**Point defects in crystals that contain nickel: computed defect formation energy and density of states near the Fermi level**

This entry collects defect formation energy and density of states near the Fermi level of 17 point defects in crystals that contain nickel, each obtained with PBEsol in VASP.

```
crystal      crystal structure                                                                      defect  defect formation energy (eV)  DOS within 0.4 eV of the Fermi level (states/eV per atom)
FeNi                      Fmmm                        Ni vacancy (next to 6 Fe and 6 Ni), cell of 31 atoms                           2.0                                                        1.0
NiPdSiGe                    Pm                           Ge-on-Pd antisite (site 1 of 2), cell of 32 atoms                           2.8                                                        0.3
NiCuSb2                  P-3m1                                         Cu-on-Ni antisite, cell of 36 atoms                           0.8                                                        0.4
MnCoNi6                 P4/mmm                        Ni vacancy (next to 4 Mn and 8 Ni), cell of 31 atoms                           1.8                                                        1.2
Ti3CoNi4Si4                 Pm                                  Ni vacancy (site 4 of 4), cell of 23 atoms                           2.5                                                        0.8
NiPd2RuGe2               P-4m2                                                Ge vacancy, cell of 23 atoms                           2.9                                                        0.7
NiMoP2                P6_3/mmc                                           Ni interstitial, cell of 33 atoms                           1.0                                                        0.3
Ni3S4                    Fd-3m                            S-on-Ni antisite (4-fold site), cell of 28 atoms                           1.6                                                        0.5
NiRuGe4                   R-3m                                                Ni vacancy, cell of 23 atoms                           1.2                                                        0.4
CaNi2              cubic Laves                                                Ni vacancy, cell of 23 atoms                           1.2                                                        0.8
NiRu                      R-3m                                                Ru vacancy, cell of 31 atoms                           1.7                                                        1.5
TlNi2S2                 I4/mmm                                         Tl-on-Ni antisite, cell of 25 atoms                           2.3                                                        0.8
NiTe                 NiAs type  B interstitial, +0.5% biaxial strain in the (0001) plane, cell of 33 atoms                           2.8                                                        0.6
AlTlNi6N2               P4/mmm                                 Ni vacancy (14-fold site), cell of 39 atoms                           0.8                                                        0.6
NiB                       Cmcm                                            N interstitial, cell of 25 atoms                           4.1                                                        0.4
CaMgNi4                  F-43m                                         Ni-on-Mg antisite, cell of 24 atoms                           1.5                                                        1.1
NaLaNi4Si2               P-6m2                                           La interstitial, cell of 33 atoms                          -2.0                                                        0.6
```

The defect formation energy ranges from -2.0 eV for the La interstitial in NaLaNi4Si2 to 4.1 eV for the N interstitial in NiB. No clear link between defect formation energy and density of states near the Fermi level appears among these crystals.